All 17 point defects in crystals that contain silicon in the table were calculated in GPAW with PBEsol, and the outward shift of the neighbours and maximum shift of a host atom given are the resulting values.

```
crystal   crystal structure                                                defect  mean outward shift of neighbours (Å)  max. shift of a host atom (Å)
Hf3Si3P8                 C2      P-on-Si antisite (4-fold site), cell of 28 atoms                                -0.070                           0.12
SiGe11                   Cm    Si-on-Ge antisite (site 3 of 11), cell of 36 atoms                                -0.041                           0.04
HfSi2                  Cmcm  Si vacancy (next to 4 Hf and 4 Si), cell of 29 atoms                                -0.009                           0.07
Si5C3                 P-43m                    Si-on-C antisite, cell of 32 atoms                                 0.324                           0.34
WSi2                 I4/mmm                           W vacancy, cell of 26 atoms                                -0.030                           0.04
Si4Ge5Sn               Imm2            Si vacancy (site 1 of 2), cell of 29 atoms                                -0.530                           1.96
Si7Sn2C                  Cm      C-on-Sn antisite (site 1 of 2), cell of 30 atoms                                -0.530                           0.57
CrSi2                P6_222                   Si-on-Cr antisite, cell of 27 atoms                                 0.027                           0.20
Si15Ge                 P3m1          Si vacancy (site 12 of 15), cell of 47 atoms                                -0.394                           0.41
Si5Sn                 I-4m2                          Sn vacancy, cell of 29 atoms                                -0.502                           0.64
Si5Ge2C3               Imm2     Ge-on-Si antisite (site 3 of 3), cell of 30 atoms                                 0.057                           0.08
Si5Ge3                 Amm2            Ge vacancy (site 1 of 2), cell of 31 atoms                                -0.388                           0.43
MoSi2                P6_222                          Mo vacancy, cell of 26 atoms                                -0.053                           0.12
Ti3NbSi4               Pmmm     Si-on-Ti antisite (site 2 of 3), cell of 32 atoms                                -0.003                           0.16
CaSi2             CdI2 type                          Si vacancy, cell of 26 atoms                                -0.478                           0.49
Li2Si                  R-3m                          Si vacancy, cell of 23 atoms                                -0.336                           0.59
TaSiC2               P6_3mc                   Ta-on-Si antisite, cell of 32 atoms                                 0.123                           0.14
```

The mean outward shift of the neighbours is -0.521 Å for the 3 crystals that contain tin and -0.091 Å for all the others. Crystals with a larger maximum shift of a host atom mostly show a smaller outward shift of the neighbours, with some exceptions. This does not hold for the Si-on-C antisite in Si5C3 and the Si-on-Ge antisite in SiGe11. The maximum shift of a host atom of the Si-on-C antisite in Si5C3 is larger (0.34 Å against 0.04 Å), but its outward shift of the neighbours of 0.324 Å is larger than the -0.041 Å of the Si-on-Ge antisite in SiGe11.